**Calculated density, mean nearest-neighbour distance and formation energy of crystals that contain germanium**

Calculations with PBEsol in VASP 6.6.1 were carried out for 14 crystals that contain germanium. The table gives the resulting density, mean nearest-neighbour distance and formation energy. The mean atomic mass listed in the table is not a calculated result. It follows directly from the chemical formula.

```
crystal	structure	density (g/cm³)	mean nearest-neighbour distance (Å)	mean atomic mass (u)	formation energy (eV/atom)
Ni3PdGe4	Pm	8.61	2.364	71.6	-0.392
ZnGeSeC	I2_12_12_1	5.72	2.099	57.2	0.215
NiPd2PtSi2Ge2	Pm	9.48	2.408	83.5	-0.546
Ca2Ge	P6_3/mmc	3.30	3.082	50.9	-0.603
MgZnGe2O4	P3m1	4.38	2.002	37.4	-1.364
MgGeO2	P2_1/m	3.99	1.927	32.2	-1.827
Ge3P4	P6_3/m	3.52	2.339	48.8	0.244
GePb2C	Pmn2_1	8.53	2.399	124.8	0.959
AlInGeSnO6	R3	6.14	1.963	42.9	-1.865
VGe2Sn	P-4m2	5.17	2.485	78.7	0.560
HfSiGe2N4O2	P1	4.96	1.756	44.0	-1.274
PdPtSiGe	Pmc2_1	10.87	2.456	100.6	-0.590
Ge3TeSeS	P3m1	5.65	2.689	76.1	-0.185
Ge3PbSe4	Cm	6.48	2.693	92.6	-0.293
```

The highest formation energy in the table belongs to GePb2C, at 0.959 eV/atom. The lowest belongs to AlInGeSnO6, at −1.865 eV/atom. There is a general tendency for the mean atomic mass to be higher in crystals whose formation energy is higher.

Comparing Ge3P4 with PdPtSiGe gives a counterexample. The formation energy is higher for Ge3P4 (0.244 eV/atom against −0.590 eV/atom), while the mean atomic mass is lower (48.8 u against 100.6 u). Likewise, ZnGeSeC does not follow the tendency when set beside NiPd2PtSi2Ge2. Its formation energy is higher (0.215 eV/atom against −0.546 eV/atom for NiPd2PtSi2Ge2), and yet its mean atomic mass (57.2 u) is lower than that of NiPd2PtSi2Ge2 (83.5 u).